For 12 crystals of space group Fm-3m, the shear modulus, Debye temperature and Poisson's ratio given below were calculated with PET-OMat-S using UPET.

| crystal | shear modulus (GPa) | elastic Debye temperature (K) | Poisson's ratio |
|---|---|---|---|
| K6MnCl8 | 8.80 | 220.80 | 0.268 |
| Cs2NaBiF6 | 15.60 | 214.76 | 0.280 |
| Au7W | 17.19 | 126.04 | 0.445 |
| CrAu7 | 19.55 | 139.34 | 0.393 |
| RbKCu2F6 | 31.69 | 372.59 | 0.306 |
| AlPd7 | 41.71 | 269.56 | 0.381 |
| Ba2ZnTeO6 | 48.86 | 374.01 | 0.311 |
| Zn6Mo | 53.48 | 358.16 | 0.251 |
| Ca2CoWO6 | 64.46 | 487.50 | 0.310 |
| Sr2GaBiO6 | 69.62 | 447.53 | 0.267 |
| LiPt7 | 69.93 | 260.71 | 0.349 |
| La2FeCoO6 | 95.19 | 539.62 | 0.268 |

Comparing any two crystals, the one with the higher Debye temperature usually has the higher shear modulus too. The tendency does not hold for Ba2ZnTeO6 and LiPt7. Although Ba2ZnTeO6 has the higher Debye temperature, 374.01 K compared with 260.71 K, its shear modulus of 48.86 GPa is lower than the 69.93 GPa of LiPt7. K6MnCl8 and Au7W also do not follow the rule. Judged by Debye temperature, K6MnCl8 ranks above Au7W (220.80 K against 126.04 K), whereas its shear modulus is lower than that of Au7W, at 8.80 GPa compared with 17.19 GPa. Averaged over the 4 crystals that contain oxygen, the shear modulus is 69.53 GPa. For the remaining crystals the mean is 32.24 GPa. Among these crystals, K6MnCl8 has the lowest shear modulus, 8.80 GPa, while that of La2FeCoO6 is highest, 95.19 GPa.